Band gaps of crystals that contain lead

Here you will find calculated values of the band gaps for 6 crystals that contain lead. The calculations were done with evGW0@r2SCAN in VASP. The crystal structures had been relaxed with HSE06 before these calculations were made. Unlike the other columns, the mean atomic mass was not calculated but taken from the formula of each crystal.

```json
[
  {"crystal": "Ca2PbO4", "structure": "I4/mmm", "mean atomic mass (u)": 50, "band gap (eV)": 2.86},
  {"crystal": "MgPbP2", "structure": "I-42d", "mean atomic mass (u)": 73, "band gap (eV)": 1.18},
  {"crystal": "Mg2SiPbP4", "structure": "I-4", "mean atomic mass (u)": 51, "band gap (eV)": 1.70},
  {"crystal": "GePb3Te4", "structure": "R3m", "mean atomic mass (u)": 151, "band gap (eV)": 0.85},
  {"crystal": "CaSn2PbO6", "structure": "P4/mmm", "mean atomic mass (u)": 58, "band gap (eV)": 3.65},
  {"crystal": "GePbTe2", "structure": "Pm", "mean atomic mass (u)": 134, "band gap (eV)": 0.67}
]
```

As a general tendency, the mean atomic mass is lower where the band gap is larger. GePb3Te4 and GePbTe2 go against this tendency. The band gap of GePb3Te4 (0.85 eV) is larger than that of GePbTe2 (0.67 eV), yet its mean atomic mass (151 u) is higher than the mean atomic mass of GePbTe2 (134 u).